Values of surface energy and mean nearest-neighbour distance in a set of films that contain titanium

The table lists the surface energy and mean nearest-neighbour distance of 12 films that contain titanium, calculated with MACE-MPA-0 in MACE.

| crystal | crystal structure | film | surface energy (J/m²) | mean nearest-neighbour distance (Å) |
|---|---|---|---|---|
| TiCrSi2(100) | Imm2 | 7.4 Å | 1.94 | 2.4568 |
| Ti2CO(11-20) | R-3m | 6.0 Å | 2.67 | 2.0355 |
| TiNbB2(010) | Amm2 | 6.6 Å | 3.12 | 2.0531 |
| TiSi(010) | Cmmm | 8.4 Å | 1.23 | 2.6062 |
| HfTiSe4(010) | Pc | 12.9 Å | 0.59 | 2.5766 |
| HfTiSi2Ge2(100) | C2 | 6.5 Å | 1.45 | 2.6176 |
| TiAl3(100) | I4/mmm | 11.5 Å | 1.76 | 2.6899 |
| ZrTiSi2(010) | Pmn2_1 | 20.1 Å | 2.24 | 2.5152 |
| Ti2NbN3(001) | Immm | 9.2 Å | 2.28 | 2.1031 |
| HfTiSi4(010) | Amm2 | 7.2 Å | 2.04 | 2.4914 |
| TiNi2Pt2Mo(010) | Cm | 6.8 Å | 2.18 | 2.5493 |
| Ti2TaAl3(110) | Pmmm | 6.9 Å | 1.67 | 2.7608 |

HfTiSe4(010) sits at the bottom of the surface energy range with 0.59 J/m², and TiNbB2(010) at the top with 3.12 J/m². Crystals with a higher surface energy tend to have a smaller mean nearest-neighbour distance. Compared with HfTiSe4(010), TiAl3(100) has a higher surface energy (1.76 J/m² versus 0.59 J/m²) and yet a larger mean nearest-neighbour distance (2.6899 Å versus 2.5766 Å).